Mean nearest-neighbour distance and surface energy computed for films that contain lithium

The data set contains 12 films that contain lithium. For each, the mean nearest-neighbour distance and surface energy were calculated with PBE, using Quantum ESPRESSO 7.5.

| crystal | crystal structure | film | mean nearest-neighbour distance (Å) | surface energy (J/m²) |
|---|---|---|---|---|
| Li2HfN2(10-11) | P-3m1 | 10.0 Å | 1.984 | 2.18 |
| Li2AlPd(110) | F-43m | 8.6 Å | 2.555 | 1.00 |
| Li2NbBiO6(11-20) | R-3 | 5.3 Å | 1.952 | 0.74 |
| Li2CuGe(110) | F-43m | 4.2 Å | 2.448 | 0.71 |
| LiP5(100) | Pna2_1 | 5.2 Å | 2.269 | 0.60 |
| LiCd(111) | Fd-3m | 11.6 Å | 2.839 | 0.60 |
| Li2SnPb(110) | Heusler | 7.4 Å | 2.996 | 0.47 |
| Li2F(11-20) | CdI2 type | 5.8 Å | 1.864 | 0.41 |
| Li3Sb(0001) | P6_3/mmc | 8.3 Å | 2.660 | 0.35 |
| Na3Li3Bi2(11-20) | P-6m2 | 7.8 Å | 2.925 | 0.34 |
| LiI(110) | rock salt | 6.4 Å | 2.910 | 0.21 |
| Li2TaNbO6(010) | Amm2 | 13.3 Å | 1.898 | 0.15 |

These data do not suggest a clear dependence of the surface energy on the mean nearest-neighbour distance. Although their mean nearest-neighbour distance is almost equal, 1.984 Å for Li2HfN2(10-11) and 1.952 Å for Li2NbBiO6(11-20), the surface energy differs markedly: 2.18 J/m² against 0.74 J/m².